### Calculated mean nearest-neighbour distance and in-plane Young's modulus of single layers

Below are 11 single layers with their mean nearest-neighbour distance and in-plane Young's modulus. All values were calculated with PBEsol in Quantum ESPRESSO.

| crystal | mean nearest-neighbour distance (Å) | in-plane Young's modulus (N/m) |
|---|---|---|
| AlBN2 | 1.535 | 147 |
| B3P2N | 1.592 | 164 |
| MoO2 | 2.020 | 218 |
| WMoS4 | 2.394 | 141 |
| MoSe2 | 2.514 | 114 |
| In2SeS | 2.577 | 53 |
| TaSe2 | 2.585 | 91 |
| NbSe2 | 2.587 | 83 |
| PbS | 2.659 | 55 |
| Sb | 2.814 | 39 |
| Sb2Se3 | 2.819 | 68 |

On the whole, crystals with a higher in-plane Young's modulus have a smaller mean nearest-neighbour distance, though not without exceptions. MoO2 has a higher in-plane Young's modulus than AlBN2 (218 N/m against 147 N/m), but its mean nearest-neighbour distance, 2.020 Å, is larger than that of AlBN2, 1.535 Å. Averaged over the 3 crystals that contain molybdenum, the in-plane Young's modulus is 158 N/m. For the others it is 88 N/m. The in-plane Young's modulus is highest for MoO2, at 218 N/m, and lowest for Sb, at 39 N/m.